Elastic constant C33 and elastic constant C44 for crystals that contain oxygen

I ran r2SCAN calculations in VASP for 8 crystals that contain oxygen, and the table gives the resulting elastic constant C33 and elastic constant C44. Note that the mean atomic mass column comes from the chemical formula, not from the calculations.

| crystal | structure | mean atomic mass (u) | C33 (GPa) | C44 (GPa) |
|---|---|---|---|---|
| ScGaCu2O4 | P-3m1 | 38.22 | 447.89 | 24.8 |
| LaNbGe2O8 | I-4m2 | 42.09 | 407.83 | 49.8 |
| NiO | R-3m | 37.35 | 323.55 | 118.9 |
| ScGaO3 | R3c | 32.54 | 267.04 | 80.0 |
| AgBiO2 | R-3m | 87.21 | 205.59 | 7.4 |
| MgCdO2 | P3m1 | 42.18 | 203.62 | 25.8 |
| InO | I4/mmm | 65.41 | 173.96 | 23.6 |
| MgO | wurtzite | 20.15 | 122.31 | 65.9 |

AgBiO2 shows the lowest elastic constant C44 (7.4 GPa), and NiO the highest (118.9 GPa). On the whole, the elastic constant C44 runs against the mean atomic mass: where the mean atomic mass is higher, the elastic constant C44 is usually lower. This does not hold for NiO and MgO. Although the mean atomic mass of NiO is higher (37.35 u compared with 20.15 u), its elastic constant C44 is higher (118.9 GPa compared with 65.9 GPa).